**Computed volume per atom, formation energy and density of crystals that contain carbon**

The following table covers 11 crystals that contain carbon and gives their volume per atom, formation energy and density as calculated with r2SCAN in VASP 6.6.1. We take the mean atomic mass from the formula. It is not a calculation result.

| crystal | volume per atom (Å³) | formation energy (eV/atom) | mean atomic mass (u) | density (g/cm³) |
|---|---|---|---|---|
| Ti2NbSiC4 (P3m1) | 12.7 | -0.226 | 33 | 4.3 |
| Zr2Si3C5 (P3m1) | 12.7 | -0.180 | 33 | 4.3 |
| Si2GeSnC2 (I-4m2) | 15.4 | 0.422 | 45 | 4.9 |
| SiC7 (P3m1) | 6.8 | 0.342 | 14 | 3.4 |
| NbVC2 (P-6) | 10.9 | -0.097 | 42 | 6.4 |
| Zr3C2 (R-3c) | 15.5 | -0.778 | 60 | 6.4 |
| Ti2CN (C2/m) | 9.8 | -1.548 | 30 | 5.1 |
| Ti2CN4 (P-3m1) | 10.5 | -1.069 | 23 | 3.7 |
| Ta3WC4 (C2/m) | 11.0 | -0.493 | 97 | 14.6 |
| Nb2C (Pnma) | 14.1 | -0.639 | 66 | 7.8 |
| Ta2WMoCN (Pm) | 13.0 | -0.482 | 111 | 14.2 |

Zr3C2 tops the table in volume per atom with 15.5 Å³. SiC7 sits at the bottom with 6.8 Å³. In general, where the mean atomic mass is higher, the volume per atom is larger too. The trend fails for Ta3WC4 against Si2GeSnC2: Ta3WC4 leads in mean atomic mass (97 u against 45 u), but its volume per atom is smaller (11.0 Å³ against 15.4 Å³).